The formation energy and mean nearest-neighbour distance of 12 crystals of space group P4mm that contain silver were computed with VASP 6.6.1, using PBE, and are shown in the following table.

| crystal | formation energy (eV/atom) | mean nearest-neighbour distance (Å) |
|---|---|---|
| Ga2Fe3Co3Ag2 | 0.02 | 2.56 |
| MnAlNiAg | -0.11 | 2.57 |
| InAg | 0.02 | 3.03 |
| Ti7Al4Ag3 | -0.22 | 2.83 |
| SrYCuAgO5 | -1.69 | 2.14 |
| AgBiO2 | -0.58 | 2.29 |
| NaAgHI | -0.07 | 2.50 |
| AlAg2Ir2As | -0.19 | 2.52 |
| Ag4SbAs | 0.09 | 2.78 |
| InAg9SnSb | -0.01 | 3.00 |
| TaInAg2O5 | -1.30 | 2.11 |
| VInAg2O5 | -1.01 | 2.07 |

Crystals with a higher formation energy mostly have a larger mean nearest-neighbour distance as well. Compare Ga2Fe3Co3Ag2 with Ti7Al4Ag3. The formation energy of Ga2Fe3Co3Ag2 is higher (0.02 eV/atom against -0.22 eV/atom), while its mean nearest-neighbour distance is smaller (2.56 Å against 2.83 Å), contrary to the tendency. The highest formation energy in the table belongs to Ag4SbAs, at 0.09 eV/atom. The lowest belongs to SrYCuAgO5, at -1.69 eV/atom.